This table reports calculated effective hole mass and minimum direct gap for 9 crystals of space group R3m. The calculations were made with mBJ in VASP. The crystal structures were relaxed beforehand with a different method, PBEsol. The column of mean atomic masses is derived from the formulas alone.

| crystal | hole mass (mₑ) | mean atomic mass (u) | minimum direct gap (eV) |
|---|---|---|---|
| Li4CuAuSb2 | 0.1 | 66 | 0.375 |
| ZnPbSeS | 0.3 | 96 | 1.599 |
| Al5As3P2 | 0.4 | 42 | 2.903 |
| Zn4CdSeS4 | 0.6 | 58 | 2.971 |
| Zn3Cd2S5 | 0.7 | 58 | 2.983 |
| MgGeSeS | 0.7 | 52 | 1.692 |
| Al2Ga2InN5 | 0.8 | 38 | 1.898 |
| LiInH2F2 | 1.3 | 27 | 5.430 |
| In2Cd3O6 | 1.3 | 60 | 1.791 |

As a tendency, the mean atomic mass and the minimum direct gap run in opposite directions: the crystals whose mean atomic mass is higher mostly have a minimum direct gap that is smaller. Compared with Al2Ga2InN5, Zn3Cd2S5 has a higher mean atomic mass, 58 u against 38 u. Its minimum direct gap, however, is larger: 2.983 eV for Zn3Cd2S5 and 1.898 eV for Al2Ga2InN5.